The substitution energy and change in volume per atom of 19 point defects in crystals that contain molybdenum are given in the table below. None of these values is measured: each was calculated with PBEsol in GPAW 26.7.0.

| crystal | crystal structure | defect | substitution energy (eV) | change in volume (%) |
|---|---|---|---|---|
| InMo3Te3 | P6_3/m | Pb-doped, cell of 28 atoms | 0.477 | −0.97 |
| Mo3P2C | R32 | S-doped, cell of 24 atoms | −1.650 | 2.50 |
| WMoO6 | P4mm | Nb-doped, cell of 32 atoms | −0.879 | 1.06 |
| CsMo3S3 | P6_3/m | Sb-doped, cell of 28 atoms | 3.572 | 2.68 |
| Mo5SiB2 | I4/mcm | In-doped, cell of 32 atoms | 3.302 | 2.17 |
| MoC | P6_3/mmc | V-doped, cell of 32 atoms | 0.273 | −0.59 |
| Ti2NbAl12Mo | Pmmm | Ge-doped, cell of 32 atoms | −0.087 | −0.17 |
| AlMoB | Cmcm | Sn-doped, cell of 30 atoms | 1.717 | 1.74 |
| W2MoSi6 | C222 | Ta-doped, cell of 36 atoms | −0.592 | 0.56 |
| MoP | WC type | Cl-doped, cell of 36 atoms | 2.890 | 0.26 |
| WMoSi4 | P2 | Re-doped, cell of 36 atoms | 0.651 | −0.12 |
| Zn7Mo | Fm-3m | Ag-doped, cell of 32 atoms | −0.187 | 0.41 |
| MoSiGe | I4mm | Sb-doped, cell of 27 atoms | 1.307 | 1.97 |
| NbMoB4 | P6/mmm | Hf-doped, cell of 24 atoms | −0.773 | 0.92 |
| TlMo3Se3 | P6_3/m | Ag-doped, cell of 28 atoms | 1.328 | −0.68 |
| MoN2 | P6_3/mmc | Nb-doped, cell of 24 atoms | −0.396 | 0.99 |
| MoGe2 | I4/mmm | Pb-doped, +1% biaxial strain in the (001) plane, cell of 27 atoms | 4.742 | 2.68 |
| MoSiC2 | P-4m2 | In-doped, cell of 32 atoms | −0.012 | 1.23 |
| ZrMo2 | cubic Laves | Mn-doped, cell of 24 atoms | 0.067 | −1.26 |

The substitution energy is highest for Pb-doped MoGe2, at 4.742 eV, and lowest for S-doped Mo3P2C, at −1.650 eV. The substitution energy and the change in volume per atom do not appear to be related in any obvious way here. With nearly equal substitution energy, 1.307 eV for Sb-doped MoSiGe and 1.328 eV for Ag-doped TlMo3Se3, the two crystals still have a clearly different change in volume per atom, 1.97 % and −0.68 %.